**Results for crystals of space group Fd-3m that contain nitrogen: band gap and lattice parameter a**

Here are the band gap and lattice parameter a I got for 9 crystals of space group Fd-3m that contain nitrogen. All values were calculated in Quantum ESPRESSO with PBE.

| crystal | band gap (eV) | a (Å) |
|---|---|---|
| Hf3N4 | 1.0 | 9.10 |
| Zr2CN | 0.0 | 9.31 |
| CsW2N6 | 0.0 | 10.74 |
| Ge3N4 | 1.9 | 8.31 |
| Si3N4 | 3.4 | 7.79 |
| Nb2CN | 0.0 | 8.92 |
| Sn3N4 | 0.2 | 9.14 |
| WN2 | 0.7 | 8.56 |
| Zr3N4 | 0.6 | 9.16 |

Crystals with a larger band gap mostly had a smaller lattice parameter a. Zr3N4 and Nb2CN did not fit this. The band gap of Zr3N4 was larger (0.6 eV against 0.0 eV), but its lattice parameter a was larger, 9.16 Å against 8.92 Å. In terms of lattice parameter a, CsW2N6 was at the top with 10.74 Å and Si3N4 at the bottom with 7.79 Å.